# Calculated minimum optical phonon frequency and reflectance at 589 nm of crystals of space group I-42d

The table lists the minimum optical phonon frequency and reflectance at 589 nm of 9 crystals of space group I-42d, calculated with PBEsol in VASP.

```json
[
  {"crystal": "MgSiAs2", "min. optical phonon at Γ (cm⁻¹)": 71, "reflectance at 589 nm (%)": 40.5},
  {"crystal": "MgSiP2", "min. optical phonon at Γ (cm⁻¹)": 114, "reflectance at 589 nm (%)": 32.8},
  {"crystal": "AlAgSe2", "min. optical phonon at Γ (cm⁻¹)": 26, "reflectance at 589 nm (%)": 26.2},
  {"crystal": "CuBSe2", "min. optical phonon at Γ (cm⁻¹)": 73, "reflectance at 589 nm (%)": 35.0},
  {"crystal": "CuAsN2", "min. optical phonon at Γ (cm⁻¹)": 94, "reflectance at 589 nm (%)": 32.5},
  {"crystal": "Zn2SiO4", "min. optical phonon at Γ (cm⁻¹)": 102, "reflectance at 589 nm (%)": 10.0},
  {"crystal": "CdSiAs2", "min. optical phonon at Γ (cm⁻¹)": 45, "reflectance at 589 nm (%)": 46.1},
  {"crystal": "MgGeP2", "min. optical phonon at Γ (cm⁻¹)": 99, "reflectance at 589 nm (%)": 40.2},
  {"crystal": "CuInS2", "min. optical phonon at Γ (cm⁻¹)": 72, "reflectance at 589 nm (%)": 29.6}
]
```

Comparing the minimum optical phonon frequency with the reflectance at 589 nm for these crystals gives no clear relation. With 114 cm⁻¹, MgSiP2 has the highest minimum optical phonon frequency in the table, while AlAgSe2 has the lowest, 26 cm⁻¹. The 3 crystals that contain magnesium have a mean minimum optical phonon frequency of 95 cm⁻¹. For the others, the mean is 69 cm⁻¹.